Calculated Fermi velocity, density of states near the Fermi level, net spin moment per atom and mean nearest-neighbour distance: crystals of three elements

The table below lists the Fermi velocity, density of states near the Fermi level, net spin moment per atom and mean nearest-neighbour distance of 6 crystals of three elements, calculated with PBE in VASP.

\begin{tabular}{lrrrr}
\hline
crystal & mean Fermi velocity (×10⁵ m/s) & DOS within 0.2 eV of the Fermi level (states/eV per atom) & net moment per atom (μB) & mean nearest-neighbour distance (Å) \\
\hline
Co2NiCu (R-3m) & 3.12 & 1.03 & 0.967 & 2.485 \\
NbCrN2 (P3m1) & 3.34 & 0.53 & 0.352 & 1.937 \\
Mn2PbSb (P-6m2) & 4.90 & 0.54 & 1.613 & 2.778 \\
Co2CuPd (P4mm) & 3.25 & 0.90 & 0.905 & 2.507 \\
MnCuTe2 (P-3m1) & 4.92 & 0.46 & 1.003 & 2.810 \\
MnCrSe2 (P4/mmm) & 5.48 & 0.48 & 2.141 & 2.676 \\
\hline
\end{tabular}

If you compare the Fermi velocity and the density of states near the Fermi level column, you will see that a higher Fermi velocity mostly goes with a lower density of states near the Fermi level. Mn2PbSb and NbCrN2 go against this tendency. The Fermi velocity is 4.90 ×10⁵ m/s for Mn2PbSb and 3.34 ×10⁵ m/s for NbCrN2, so it is higher for Mn2PbSb, but the density of states near the Fermi level of Mn2PbSb is higher: 0.54 states/eV per atom compared with 0.53 states/eV per atom. The highest density of states near the Fermi level in the table belongs to Co2NiCu and the lowest density of states near the Fermi level to MnCuTe2.